**Computed defect formation energy, maximum shift of a host atom and outward shift of the neighbours across point defects in crystals that contain oxygen**

For 20 point defects in crystals that contain oxygen, defect formation energy, maximum shift of a host atom and outward shift of the neighbours were computed with MACE 0.3.16 at the MACE-MPA-0+D3(BJ) level and are collected below.

```
crystal     crystal structure                                                                 defect  defect formation energy (eV)  max. shift of a host atom (Å)  mean outward shift of neighbours (Å)
Ta3NbO10                 Amm2                              O vacancy (site 4 of 6), cell of 27 atoms                          4.58                           0.95                                  0.21
MgZnO2                   P3m1                    O vacancy (next to 1 Mg and 3 Zn), cell of 35 atoms                          4.80                           0.66                                 -0.09
Zn2CdO3                Cmc2_1                              O vacancy (site 2 of 3), cell of 23 atoms                          3.51                           0.47                                 -0.16
ZrGeSn2O8                 I-4                    O vacancy (next to 2 Sn and 1 Zr), cell of 23 atoms                          3.55                           0.46                                 -0.03
La2SeO2                  C2/m  La vacancy, +1% biaxial strain in the (10-10) plane, cell of 29 atoms                          9.12                           0.38                                  0.34
SiSn3O8                   R-3                             O vacancy (next to 3 Sn), cell of 23 atoms                          3.52                           0.36                                 -0.05
Zr2HfTiO8                 I-4                             Zr vacancy (8-fold site), cell of 23 atoms                         16.07                           0.35                                  0.20
In2Si2O7                 C2/m                              O vacancy (site 2 of 3), cell of 32 atoms                          5.62                           0.34                                 -0.34
ZnSiO3                    R32                                           Zn vacancy, cell of 39 atoms                          3.73                           0.34                                 -0.01
AlGa2InO6                  R3                             Ga vacancy (site 2 of 2), cell of 39 atoms                          8.61                           0.32                                  0.16
AlGa3O6                    R3                             Ga vacancy (site 2 of 3), cell of 39 atoms                          9.47                           0.21                                  0.10
SrTiO3                   Amm2                                           Ti vacancy, cell of 29 atoms                         14.81                           0.20                                  0.07
SrO                 rock salt                                           Sr vacancy, cell of 31 atoms                          0.82                           0.18                                  0.18
Mg2SiO4                spinel                                           Mg vacancy, cell of 55 atoms                          6.84                           0.15                                  0.09
MgZn2O3                 P-3m1                                           Mg vacancy, cell of 23 atoms                          6.78                           0.14                                  0.13
HfTiO4                   P2_1                                    Ti-on-Hf antisite, cell of 24 atoms                          1.87                           0.13                                 -0.06
Mg5ZnO6                  Cmmm                             Mg vacancy (site 2 of 3), cell of 23 atoms                          7.68                           0.13                                  0.09
SiGeO4                   Cmmm                                           Ge vacancy, cell of 23 atoms                         10.62                           0.12                                  0.06
BaSrHfTiO6              F-43m                                           Ba vacancy, cell of 39 atoms                          8.12                           0.08                                  0.06
CaCdO2                 P4/mmm                                    Cd-on-Ca antisite, cell of 32 atoms                          4.12                           0.02                                  0.01
```

The largest maximum shift of a host atom in the table belongs to the O vacancy in Ta3NbO10 (0.95 Å), the smallest to the Cd-on-Ca antisite in CaCdO2 (0.02 Å). In this set, defect formation energy and maximum shift of a host atom appear unrelated. Here the defects carry no charge, and their energies assume atoms are exchanged with the pure elements.